Using GPAW with LDA, we computed the volume per atom and density of 11 crystals that contain silicon, and the table reports the results. Only the mean atomic mass is not a computed quantity here, as it is determined by the formula.

```json
[
  {"crystal": "AuSiB", "structure": "P6_3/mmc", "volume per atom (Å³)": 13.50, "mean atomic mass (u)": 78.6, "density (g/cm³)": 9.67},
  {"crystal": "TiPtSi", "structure": "half-Heusler", "volume per atom (Å³)": 16.28, "mean atomic mass (u)": 90.3, "density (g/cm³)": 9.22},
  {"crystal": "TiTaSi2Ge2", "structure": "F222", "volume per atom (Å³)": 14.53, "mean atomic mass (u)": 71.7, "density (g/cm³)": 8.19},
  {"crystal": "YNi2Si2", "structure": "I4/mmm", "volume per atom (Å³)": 14.20, "mean atomic mass (u)": 52.5, "density (g/cm³)": 6.14},
  {"crystal": "TiNi2PdSi4", "structure": "Pm", "volume per atom (Å³)": 13.11, "mean atomic mass (u)": 48.0, "density (g/cm³)": 6.08},
  {"crystal": "TiNiSi", "structure": "half-Heusler", "volume per atom (Å³)": 13.63, "mean atomic mass (u)": 44.9, "density (g/cm³)": 5.47},
  {"crystal": "SiGe3C4", "structure": "P-43m", "volume per atom (Å³)": 11.34, "mean atomic mass (u)": 36.8, "density (g/cm³)": 5.38},
  {"crystal": "LaAlSi", "structure": "I4_1md", "volume per atom (Å³)": 21.79, "mean atomic mass (u)": 64.7, "density (g/cm³)": 4.93},
  {"crystal": "TiVSi4", "structure": "P2/c", "volume per atom (Å³)": 12.88, "mean atomic mass (u)": 35.2, "density (g/cm³)": 4.54},
  {"crystal": "Ti3NiSi8", "structure": "Pm-3m", "volume per atom (Å³)": 15.82, "mean atomic mass (u)": 35.6, "density (g/cm³)": 3.73},
  {"crystal": "Si2C", "structure": "P3m1", "volume per atom (Å³)": 12.01, "mean atomic mass (u)": 22.7, "density (g/cm³)": 3.14}
]
```

Of all entries, AuSiB shows the highest density and Si2C the lowest, at 9.67 g/cm³ and 3.14 g/cm³ respectively. As a rule, though not without exceptions, the crystals with the higher densities also show the higher mean atomic masses. TiNi2PdSi4 runs against this trend. Its density is higher than that of LaAlSi (6.08 g/cm³ against 4.93 g/cm³), yet its mean atomic mass is lower (48.0 u against 64.7 u). Density is the mean atomic mass divided by the volume per atom. Compared with TiNi2PdSi4, LaAlSi has the heavier atoms but also the larger volume per atom, 21.79 Å³ against 13.11 Å³. The larger volume is what makes LaAlSi the less dense crystal.